This table lists bulk modulus and Debye temperature for 11 crystals that contain lithium, all calculated with r2SCAN in GPAW 26.7.0.

```
crystal             bulk modulus (GPa)  elastic Debye temperature (K)
NaLiS (P6_3/mmc)                  34.5                            451
Li2AlPt (F-43m)                   89.6                            332
LiAu3 (Cu3Au type)               115.3                            177
Na3LiH4 (Pm-3m)                   27.1                            609
LiIr2Si (Heusler)                247.8                            444
NaLiPtH4 (I-4m2)                  29.9                            251
SrLi2GeS4 (I-42m)                 44.7                            350
Li3In (Fm-3m)                     25.4                            280
Li2CuSn (F-43m)                   56.6                            352
LiMg (P4/mmm)                     26.2                            450
NaLi5Sb2 (P3m1)                   27.6                            321
```

The range of Debye temperature runs from 177 K for LiAu3 up to 609 K for Na3LiH4. If you try to line up Debye temperature against bulk modulus here, no pattern really shows up. NaLiS and LiIr2Si have nearly the same Debye temperature, 451 K and 444 K, but their bulk modulus differs clearly: 34.5 GPa against 247.8 GPa.